This brief collects calculated values of band gap, electron affinity and ionisation energy for 12 films with (10-10) faces. All calculations were done with PBE in GPAW 26.7.0. These calculations start from structures that had already been relaxed with LDA.

| crystal | crystal structure | film | band gap (eV) | electron affinity (eV) | ionisation energy (eV) |
|---|---|---|---|---|---|
| Ga3As2N(10-10) | – | 10 Å, N at the surface | 0.2 | 4.49 | 4.718 |
| Ga3SbAs2(10-10) | – | 10 Å, Sb at the surface | 0.3 | 3.82 | 4.078 |
| Al4SbAs3(10-10) | – | 14 Å, Sb at the surface | 0.7 | 3.58 | 4.250 |
| Al4As3N(10-10) | – | 14 Å, N at the surface | 1.0 | 3.69 | 4.716 |
| GaAs(10-10) | – | 10 Å, As at the surface | 1.1 | 3.80 | 4.889 |
| CdTe(10-10) | wurtzite | 15.7 Å | 1.2 | 3.93 | 5.169 |
| GaInO3(10-10) | P6_3/mmc | 11.4 Å | 1.2 | 4.65 | 5.895 |
| Ga3As2P(10-10) | – | 10 Å, P at the surface | 1.3 | 3.88 | 5.183 |
| GaP(10-10) | wurtzite | 13.2 Å | 1.3 | 3.87 | 5.192 |
| AlAs(10-10) | – | 14 Å, As at the surface | 1.5 | 3.70 | 5.181 |
| Al4As3P(10-10) | – | 14 Å, P at the surface | 1.6 | 3.76 | 5.346 |
| AlN(10-10) | wurtzite | 8.0 Å | 2.6 | 2.96 | 5.585 |

In most cases, a crystal whose band gap is larger also has a higher ionisation energy. Compare AlAs(10-10) with GaInO3(10-10): the band gap is 1.5 eV for AlAs(10-10) and 1.2 eV for GaInO3(10-10), so AlAs(10-10) has the larger band gap. Its ionisation energy, however, is lower, 5.181 eV against 5.895 eV. The same kind of exception appears for Al4SbAs3(10-10) and Ga3As2N(10-10). Of the two, Al4SbAs3(10-10) has the larger band gap, 0.7 eV against 0.2 eV, but its ionisation energy is lower: 4.250 eV against 4.718 eV for Ga3As2N(10-10). Taking only the 8 crystals that contain arsenic, the band gap averages 1.0 eV. The remaining crystals average 1.6 eV. Of all entries, Ga3As2N(10-10) shows the smallest band gap, 0.2 eV, while AlN(10-10) shows the largest, 2.6 eV.